## Computed work function and density of states near the Fermi level for films with (101) faces

We ran PBEsol in GPAW on 7 films with (101) faces. What came out is the work function and density of states near the Fermi level you see in the table.

```
crystal,crystal structure,film,work function (eV),DOS within 0.2 eV of the Fermi level (states/eV per atom)
BaCu2As2(101),–,"8 Å, As at the surface",4.40,0.5
W2B(101),I4/mcm,7.2 Å,4.40,0.6
FeNi(101),P4/mmm,8.1 Å,5.08,0.9
BaRu2SbAs(101),–,"8 Å, Sb at the surface",4.42,1.0
BaIr2P2(101),I4/mmm,3.8 Å,4.56,1.0
CuIr2(101),I4/mcm,5.3 Å,5.18,1.2
CoMo2(101),I4/mcm,5.5 Å,4.62,1.4
```

Now compare the work function with the density of states near the Fermi level. A larger work function mostly comes with a higher density of states near the Fermi level. But look at FeNi(101) and BaRu2SbAs(101). FeNi(101) has the larger work function, 5.08 eV against 4.42 eV. Yet its density of states near the Fermi level is lower: 0.9 states/eV per atom against 1.0 states/eV per atom.